### Band gap, mean nearest-neighbour distance and lattice parameter c of crystals of space group R3 that contain oxygen

The following table reports the band gap, mean nearest-neighbour distance and lattice parameter c of 20 crystals of space group R3 that contain oxygen. All values were computed at the PBEsol level with GPAW. Calculations of this kind do not establish whether all of these crystals can be made, and some of them exist only on paper.

```
crystal     band gap (eV)  mean nearest-neighbour distance (Å)   c (Å)
SiGeSn2O6             2.0                                 1.88  20.873
NiCu2WO6              0.0                                 1.93  13.786
MgCdGe2O6             2.5                                 1.94  14.274
Al2RuBiO6             0.0                                 1.94  13.442
ScAl2BiO6             2.9                                 1.96  13.221
KLiNb2O6              2.9                                 1.97  13.950
Al2SnPbO6             1.2                                 1.97  13.687
MgZn4CdO6             0.8                                 1.98  15.833
CaZn5O6               1.1                                 1.98  15.517
MgZn3Cd2O6            0.6                                 2.00  16.213
Zn2CdO3               0.2                                 2.00  16.245
LuScAlInO6            3.5                                 2.00  13.931
Na2TaNbO6             2.7                                 2.01  13.665
HfFe2PbO6             0.8                                 2.02  14.071
ScFeBi2O6             0.9                                 2.06  14.070
MgHf2CdO6             3.6                                 2.06  14.371
FeRuBi2O6             0.0                                 2.07  13.313
YSc3O6                4.3                                 2.09  14.423
NaZr2BiO6             3.2                                 2.11  14.326
In3BiO6               1.7                                 2.16  14.701
```

No clear relation between the mean nearest-neighbour distance and the lattice parameter c is apparent in these data. Averaged over the 4 crystals that contain zinc, the lattice parameter c is 15.952 Å, and over the others 14.381 Å. Among the crystals considered, SiGeSn2O6 has the largest lattice parameter c (20.873 Å) and ScAl2BiO6 the smallest (13.221 Å).